Values of elastic constant C11 and shear modulus in crystals of space group P-3m1

The table lists the elastic constant C11 and shear modulus of 16 crystals of space group P-3m1, calculated with PET-MAD-S 1.6 in UPET. Unlike the other columns, the mean atomic mass derives from the formula rather than from the calculations.

| crystal | mean atomic mass (u) | C11 (GPa) | shear modulus (GPa) |
|---|---|---|---|
| NaLiTa2O4 | 57.0 | 379 | 106.6 |
| ZnPtSn2 | 124.5 | 100 | 26.1 |
| ScTaP2 | 72.0 | 208 | 78.8 |
| AuSn2Bi | 160.8 | 85 | 18.2 |
| BaCd2Sb2 | 121.1 | 75 | 19.6 |
| AlCu2Pt | 87.3 | 239 | 66.2 |
| KAgBr2 | 76.7 | 39 | 8.7 |
| Ge3C | 57.5 | 173 | 56.7 |
| Cs2NaBr3 | 88.1 | 19 | 5.8 |
| Ti2NbN3 | 38.4 | 424 | 134.2 |
| Mg6Te5Se | 71.9 | 89 | 32.5 |
| KAgI2 | 100.2 | 31 | 7.1 |
| Li2LaYCu4P4 | 51.6 | 194 | 50.3 |
| Al6CuPt2 | 68.4 | 169 | 43.1 |
| BaSrMg4As4 | 62.2 | 94 | 36.4 |
| InAuSn2 | 137.3 | 77 | 14.0 |

In most pairs of crystals, the one whose shear modulus is higher also has the higher elastic constant C11. One departure from the trend concerns ScTaP2 and AlCu2Pt. The shear modulus is 78.8 GPa for ScTaP2 and 66.2 GPa for AlCu2Pt, while the elastic constant C11 is 208 GPa and 239 GPa respectively, so the elastic constant C11 of ScTaP2 is lower. The shear modulus is highest for Ti2NbN3, with 134.2 GPa, and lowest for Cs2NaBr3, with 5.8 GPa.